Table of surface energy, electron affinity and minimum direct gap for films with (110) faces that contain sulfur

Values of surface energy, electron affinity and minimum direct gap are given for 8 films with (110) faces that contain sulfur. They were obtained from PBEsol calculations run in VASP 6.6.1.

```
crystal       crystal structure    film  surface energy (J/m²)  electron affinity (eV)  minimum direct gap (eV)
CdS(110)            zinc blende   8.2 Å                   0.42                     4.3                      1.7
Sn2SeS3(110)               Imm2   5.2 Å                   0.35                     4.7                      1.2
SrS(110)              rock salt  12.7 Å                   0.89                     2.1                      2.1
Sb2AsS2(110)               C2/m  14.7 Å                   0.58                     4.8                      0.4
NaLaS2(110)            I4_1/amd   8.1 Å                   0.80                     2.3                      2.5
CsKS(110)          half-Heusler  13.7 Å                   0.20                     1.5                      1.9
PtSnS4(110)                Imma  10.2 Å                   0.60                     5.2                      0.6
GeS2(110)                 I-42d   5.9 Å                   0.59                     4.6                      2.0
```

Extremes of electron affinity: maximum 5.2 eV (PtSnS4(110)), minimum 1.5 eV (CsKS(110)). Crystals with a larger electron affinity tend to have a smaller minimum direct gap. An exception is NaLaS2(110): its electron affinity is larger than that of CsKS(110) (2.3 eV against 1.5 eV), yet its minimum direct gap is larger (2.5 eV against 1.9 eV).